For 13 crystals that contain cadmium, the band gaps are given in the following table. The values were obtained from calculations with HSE06@PBE in GPAW. For the relaxation of the crystal structures, which was done before these calculations, PBEsol had been used. The column of mean atomic mass was not produced by the calculations. It is simply worked out from the formula.

| crystal | structure | mean atomic mass (u) | band gap (eV) |
|---|---|---|---|
| CdTe | P6_222 | 120.00 | 0.837 |
| Cd10Te8SeS | Pm | 112.80 | 1.069 |
| Zn3CdTe4 | P-43m | 102.37 | 1.905 |
| ZnCd7S8 | P3m1 | 69.30 | 2.159 |
| CaZn2Cd3S6 | P3m1 | 58.37 | 2.442 |
| Zn5Cd3S8 | P3m1 | 57.54 | 2.315 |
| ZnCdSnO4 | Pmma | 51.50 | 2.085 |
| MgCdSnO3 | P3m1 | 50.57 | 0.656 |
| MgZn4CdO6 | C2 | 41.19 | 2.445 |
| HfCdB2O6 | R-3 | 40.85 | 5.758 |
| Mg2CdO3 | Immm | 34.84 | 3.211 |
| CdCO3 | R-3c | 34.48 | 4.665 |
| CdH2O2 | Cm | 29.28 | 3.235 |

The band gap ranges from 0.656 eV for MgCdSnO3 to 5.758 eV for HfCdB2O6. A higher mean atomic mass mostly goes with a smaller band gap in this table, but not in every case. The trend does not hold everywhere. Compared with MgCdSnO3, ZnCd7S8 has a higher mean atomic mass (69.30 u against 50.57 u), but its band gap is larger (2.159 eV against 0.656 eV). A second case of this kind is given by CaZn2Cd3S6 and ZnCdSnO4. The mean atomic mass is 58.37 u for CaZn2Cd3S6 and 51.50 u for ZnCdSnO4, so it is higher for CaZn2Cd3S6. The band gap, however, is 2.442 eV for CaZn2Cd3S6 and 2.085 eV for ZnCdSnO4, which means that it is larger for CaZn2Cd3S6. When the mean band gap is taken separately, 1.270 eV is obtained for the 3 crystals that contain tellurium and 2.897 eV for the others.